# Effective electron mass and volume per atom for a set of crystals of space group P-3m1 that contain carbon

Here we collect calculated effective electron mass and volume per atom for 10 crystals of space group P-3m1 that contain carbon. The calculations used r2SCAN and were run in VASP 6.6.1. No calculation was needed for the mean atomic mass, since it follows from the formula.

| crystal | electron mass (mₑ) | volume per atom (Å³) | mean atomic mass (u) |
|---|---|---|---|
| Na2PtC2 | 0.2 | 18.023 | 53.0 |
| Na2PdC2 | 0.2 | 17.837 | 35.3 |
| K2PtC2 | 0.3 | 23.756 | 59.5 |
| Cs2PtC2 | 0.3 | 29.363 | 97.0 |
| SrAl2C2 | 0.4 | 14.125 | 33.1 |
| K2PdC2 | 0.4 | 23.854 | 41.7 |
| Sc3C2Cl | 0.5 | 15.097 | 32.4 |
| Sc3C2Br | 0.5 | 15.876 | 39.8 |
| Zr2CN4 | 0.7 | 12.579 | 35.8 |
| Hf2CN4 | 0.9 | 12.190 | 60.7 |

Crystals with a larger volume per atom mostly have a smaller effective electron mass, though this is a tendency and not a strict rule. Compare K2PdC2 with Na2PdC2. Although K2PdC2 has the larger volume per atom (23.854 Å³ versus 17.837 Å³), its effective electron mass of 0.4 mₑ is larger than the 0.2 mₑ of Na2PdC2. Averaged over the 3 crystals that contain platinum, the effective electron mass is 0.3 mₑ. For the remaining crystals the mean is 0.5 mₑ.